For 10 crystals of four elements, I calculated the formation energies with PBEsol in VASP. The results are in the table below. The mean atomic mass is simply derived from the formula and is not a calculated result.

```json
[
  {"crystal": "Pb4TeSe2S (P4mm)", "mean atomic mass (u)": 143, "formation energy (eV/atom)": -0.4646},
  {"crystal": "Ge2SnPb4C3 (P3m1)", "mean atomic mass (u)": 113, "formation energy (eV/atom)": 1.0317},
  {"crystal": "TiAl2WSn2 (Cc)", "mean atomic mass (u)": 87, "formation energy (eV/atom)": -0.0173},
  {"crystal": "Si4Ge3Pb2C3 (P3m1)", "mean atomic mass (u)": 65, "formation energy (eV/atom)": 0.6229},
  {"crystal": "HfGePbO6 (P2)", "mean atomic mass (u)": 62, "formation energy (eV/atom)": -1.8131},
  {"crystal": "Y4ZnN4O (P-43m)", "mean atomic mass (u)": 49, "formation energy (eV/atom)": -1.2408},
  {"crystal": "CaLaCo2O6 (Fm-3m)", "mean atomic mass (u)": 39, "formation energy (eV/atom)": -2.0945},
  {"crystal": "CsKH2F4 (I422)", "mean atomic mass (u)": 31, "formation energy (eV/atom)": -2.3074},
  {"crystal": "LiVAlP3 (Ama2)", "mean atomic mass (u)": 30, "formation energy (eV/atom)": -0.2612},
  {"crystal": "KNaNiF4 (I4mm)", "mean atomic mass (u)": 28, "formation energy (eV/atom)": -2.2713}
]
```

At 1.0317 eV/atom, the formation energy of Ge2SnPb4C3 is the highest in the table. That of CsKH2F4, at −2.3074 eV/atom, is the lowest. The mean atomic mass and the formation energy tend to rise together: crystals with a higher mean atomic mass mostly show a higher formation energy. For Pb4TeSe2S and Si4Ge3Pb2C3 the tendency is reversed. The mean atomic mass is 143 u for Pb4TeSe2S and 65 u for Si4Ge3Pb2C3, while the formation energy is −0.4646 eV/atom and 0.6229 eV/atom, so that the formation energy of Pb4TeSe2S is lower despite its higher mean atomic mass. Averaged over the 4 crystals that contain lead, the formation energy is −0.1558 eV/atom. For the remaining crystals it is −1.3654 eV/atom.